For 7 crystals of the CdI2 type that contain sulfur, the mean nearest-neighbour distance, Fermi velocity and lattice parameter c listed here come from calculations with rev-vdW-DF2, carried out in VASP 6.6.1.

```json
[
  {"crystal": "PdS2", "mean nearest-neighbour distance (Å)": 2.4086, "mean Fermi velocity (×10⁵ m/s)": 4.39, "c (Å)": 4.61},
  {"crystal": "RuS2", "mean nearest-neighbour distance (Å)": 2.3685, "mean Fermi velocity (×10⁵ m/s)": 2.26, "c (Å)": 4.97},
  {"crystal": "CrS2", "mean nearest-neighbour distance (Å)": 2.3390, "mean Fermi velocity (×10⁵ m/s)": 2.70, "c (Å)": 5.30},
  {"crystal": "VS2", "mean nearest-neighbour distance (Å)": 2.3429, "mean Fermi velocity (×10⁵ m/s)": 3.16, "c (Å)": 5.76},
  {"crystal": "NbS2", "mean nearest-neighbour distance (Å)": 2.4783, "mean Fermi velocity (×10⁵ m/s)": 4.60, "c (Å)": 5.84},
  {"crystal": "TaS2", "mean nearest-neighbour distance (Å)": 2.4748, "mean Fermi velocity (×10⁵ m/s)": 5.37, "c (Å)": 5.89},
  {"crystal": "MoS2", "mean nearest-neighbour distance (Å)": 2.4259, "mean Fermi velocity (×10⁵ m/s)": 3.84, "c (Å)": 5.98}
]
```

The mean nearest-neighbour distance spans a range from 2.3390 Å for CrS2 up to 2.4783 Å for NbS2. There is a general trend linking the two properties. Crystals whose mean nearest-neighbour distance is larger mostly have a Fermi velocity that is higher too. The comparison between RuS2 and CrS2 breaks the pattern. The mean nearest-neighbour distance is 2.3685 Å for RuS2 and 2.3390 Å for CrS2, but the Fermi velocity of RuS2, 2.26 ×10⁵ m/s, is lower than the 2.70 ×10⁵ m/s found for CrS2. When only one element changes, down a group of the periodic table, the mean nearest-neighbour distance goes up at some steps and down at others: VS2 2.3429 Å, NbS2 2.4783 Å, TaS2 2.4748 Å.